# Elastic constant C12, density of states near the Fermi level and density of crystals of space group I-4m2

I run PBEsol calculations in the unnamed plane-wave code for 9 crystals of space group I-4m2, and the table shows the resulting elastic constant C12, density of states near the Fermi level and density.

| crystal | C12 (GPa) | DOS within 0.2 eV of the Fermi level (states/eV per atom) | density (g/cm³) |
|---|---|---|---|
| TiTaNb2C4 | 111.31 | 0.329 | 8.942 |
| TiAl2Ir | 145.01 | 0.460 | 8.401 |
| VWO4 | 100.73 | 0.341 | 8.125 |
| HfTaNb2C4 | 107.83 | 0.305 | 10.939 |
| AlCuPt2 | 207.40 | 0.375 | 14.401 |
| VMoC | 115.89 | 0.701 | 7.582 |
| TaWO4 | 99.54 | 0.224 | 10.667 |
| NbWO4 | 97.96 | 0.234 | 8.500 |
| ZrHf2TiN4 | 114.84 | 0.349 | 10.354 |

The density of states near the Fermi level and the elastic constant C12 mostly go together. A higher density of states near the Fermi level usually comes with a higher elastic constant C12. Compare VMoC with AlCuPt2. The density of states near the Fermi level is 0.701 states/eV per atom for VMoC and 0.375 states/eV per atom for AlCuPt2. The elastic constant C12 is 115.89 GPa and 207.40 GPa. So VMoC has the higher density of states near the Fermi level and yet the lower elastic constant C12. Averaged over the crystals that contain oxygen, 3 in all, the elastic constant C12 is 99.41 GPa. For the rest it is 133.71 GPa. The calculations do not tell us whether every one of these crystals can be made, and some are known only on paper.